This table holds change in volume per atom and distance to the site's neighbours of 10 point defects in crystals that contain selenium, all worked out by calculation in UPET with PET-OMat-S+D3(BJ).

```
crystal      crystal structure                                                              defect  change in volume (%)  mean distance to neighbours (Å)
Mg3Zn3SeS5                P3m1                                          Ga-doped, cell of 48 atoms                   0.1                             2.35
MoSeS                    P-3m1                                          Sb-doped, cell of 24 atoms                   1.1                             2.75
MoSe2                 P6_3/mmc  Sb-doped, +3% biaxial strain in the (0001) plane, cell of 24 atoms                   0.5                             2.72
Bi3Sb3Te8Se                 Cm                                          As-doped, cell of 30 atoms                  -1.4                             2.98
BiSe                     P-3m1                                                            16.7% Sb                  -1.3                             2.91
ZnCd3Te2Se2               P3m1                                          Ga-doped, cell of 32 atoms                   0.9                             2.63
In8Te2Se3S3               P3m1                                                            12.5% Pb                   1.8                             2.90
GaInSe2                 P6_3mc                    25% Br, −1.5% biaxial strain in the (0001) plane                   0.9                             2.78
Sn5Se3S7                  P3m1                                                            4.76% As                  -0.2                             2.70
MgSe                 rock salt                                          Sb-doped, cell of 54 atoms                   1.2                             2.80
```

The smallest distance to the site's neighbours is that of Ga-doped Mg3Zn3SeS5, 2.35 Å. The largest is that of As-doped Bi3Sb3Te8Se, 2.98 Å. The change in volume per atom and the distance to the site's neighbours appear unrelated across this table.